This page collects net spin moment per atom and volume per atom for 16 crystals of space group I4/mmm. All values come from PBE calculations in VASP 6.6.1.

```
crystal	net moment per atom (μB)	volume per atom (Å³)
Ca2CoPd2Sb4	0.077	23.0
KFe2As2	0.329	19.9
CsMn2B2	0.757	19.7
YIn8Ni4	0.000	19.1
CaMn2Ga2	1.096	18.4
MnAl4Ag	0.189	17.6
Sr2Co6As5	0.039	17.1
Lu6V6AlCu16	0.000	15.8
VPt3	0.160	14.9
ScMn4Al4Ga4	0.569	14.9
TmCo2Si2	0.290	14.6
Fe2Pd3	1.439	14.5
Ca3Ru2O7	0.331	12.6
V4Fe4Si7	0.000	12.2
Ni2Cu	0.297	11.2
Co	1.732	11.0
```

We find no clear link between volume per atom and net spin moment per atom in these data.